The table below lists mean nearest-neighbour distance and surface energy for 10 films with (10-11) faces, all calculated with PET-OMat-S in UPET 0.3.1.

\begin{tabular}{lrrrr}
\hline
crystal & crystal structure & film & mean nearest-neighbour distance (Å) & surface energy (J/m²) \\
\hline
Ir3W(10-11) & P6\_3/mmc & 6.4 Å & 2.6432 & 3.1 \\
HfB2(10-11) & P6/mmm & 19.2 Å & 2.0248 & 2.7 \\
CoRh(10-11) & R-3m & 6.7 Å & 2.4857 & 2.1 \\
NbB2(10-11) & P6/mmm & 4.2 Å & 1.9063 & 2.1 \\
Co6MoSi6(10-11) & P6/mmm & 11.0 Å & 2.3267 & 2.0 \\
CrB2(10-11) & P6/mmm & 7.7 Å & 1.8499 & 1.4 \\
MgZn2N2(10-11) & P-3m1 & 12.8 Å & 2.0842 & 0.9 \\
Pt3Te4(10-11) & R-3m & 3.5 Å & 2.5891 & 0.4 \\
Bi(10-11) & R-3m & 11.3 Å & 3.1102 & 0.3 \\
Al2S3(10-11) & R-3c & 7.5 Å & 2.3504 & 0.1 \\
\hline
\end{tabular}

Of all entries, Ir3W(10-11) has the highest surface energy, at 3.1 J/m², and Al2S3(10-11) the lowest, at 0.1 J/m². In this table, the surface energy and the mean nearest-neighbour distance show no clear relation to each other.